### Calculated volume per atom and formation energy of crystals of space group I4/mmm that contain sulfur

This entry covers 7 crystals of space group I4/mmm that contain sulfur. Their volume per atom and formation energy were calculated with PBE, using VASP 6.6.1. The mean atomic mass is not a calculated result. It follows from the formula.

```
crystal	volume per atom (Å³)	mean atomic mass (u)	formation energy (eV/atom)
Ga2AgS4	22.46	53.7	0.1118
Al2AgS4	21.88	41.4	-0.0436
Ge3SeS2	21.00	60.2	-0.1947
ZnSn3Se2S2	24.46	80.4	-0.3624
Cd2SnS3	22.17	73.3	-0.4517
Ta2S5	34.37	74.6	-0.5148
CaMg2Sn2S5	22.16	48.6	-1.0996
```

The volume per atom ranges from 21.00 Å³ for Ge3SeS2 to 34.37 Å³ for Ta2S5. Where the volume per atom is larger, the mean atomic mass is mostly higher too. CaMg2Sn2S5 has a larger volume per atom than Ge3SeS2, at 22.16 Å³ against 21.00 Å³. Yet its mean atomic mass is lower, at 48.6 u against 60.2 u. Cd2SnS3 and CaMg2Sn2S5 have nearly the same volume per atom, at 22.17 Å³ and 22.16 Å³. Their mean atomic mass differs clearly, at 73.3 u and 48.6 u.